# Formation energy and density of states near the Fermi level of crystals of space group I-4m2

This table holds the calculated formation energy and density of states near the Fermi level of 11 crystals of space group I-4m2. The calculations were done in VASP at the PBE level. The column with the mean atomic mass needs no calculation, since the formula alone determines it.

```
crystal,mean atomic mass (u),formation energy (eV/atom),DOS within 0.2 eV of the Fermi level (states/eV per atom)
GaCu2IN2,58.6,0.368,0.38
TiCu2Ag,70.7,0.061,0.85
MnFePd2,80.9,-0.055,0.74
MnMoN,55.0,-0.241,0.58
TiMoC,51.9,-0.435,0.59
SmGa3Cu,84.6,-0.444,1.80
ZrTaCoSi2,77.5,-0.449,0.67
ZrCoRuSi2,61.5,-0.779,0.50
ErNiRuSi2,76.6,-0.827,1.06
CaMgTa2N4,60.3,-1.023,0.28
HfTi2TaN4,63.9,-1.528,0.44
```

Knowing the density of states near the Fermi level of a crystal here does not tell you much about its formation energy.